# Results for crystals that contain copper: bulk modulus, density, elastic constant C11 and net spin moment per atom

The table lists bulk modulus, density, elastic constant C11 and net spin moment per atom for 6 crystals that contain copper, calculated with PBE in the unnamed code.

| crystal | bulk modulus (GPa) | density (g/cm³) | C11 (GPa) | net moment per atom (μB) |
|---|---|---|---|---|
| CoCu (WC type) | 167 | 8.84 | 290.9 | 0.8 |
| ZnCuO2 (P-4m2) | 127 | 5.55 | 179.7 | 0.2 |
| ZnCuO2 (P3m1) | 128 | 5.57 | 178.7 | 0.1 |
| MgCuO3 (R-3) | 145 | 4.46 | 247.4 | 0.2 |
| NiCu3Pt2 (P-3m1) | 187 | 13.34 | 332.5 | 0.0 |
| Al2CoCu (P4/mmm) | 142 | 5.86 | 209.7 | 0.1 |

The highest elastic constant C11 in the table belongs to NiCu3Pt2 (332.5 GPa), the lowest to ZnCuO2 (P3m1) (178.7 GPa). Where the elastic constant C11 is higher, the bulk modulus is usually higher too. ZnCuO2 (P-4m2) and ZnCuO2 (P3m1) do not follow this tendency. ZnCuO2 (P-4m2) has the higher elastic constant C11 (179.7 GPa against 178.7 GPa), but its bulk modulus is lower (127 GPa against 128 GPa). Of the crystals listed, 3 contain oxygen. Their mean elastic constant C11 is 201.9 GPa, against 277.7 GPa for the others.

The densities here come from PBE, which usually gives slightly larger volumes than measured and therefore slightly lower densities.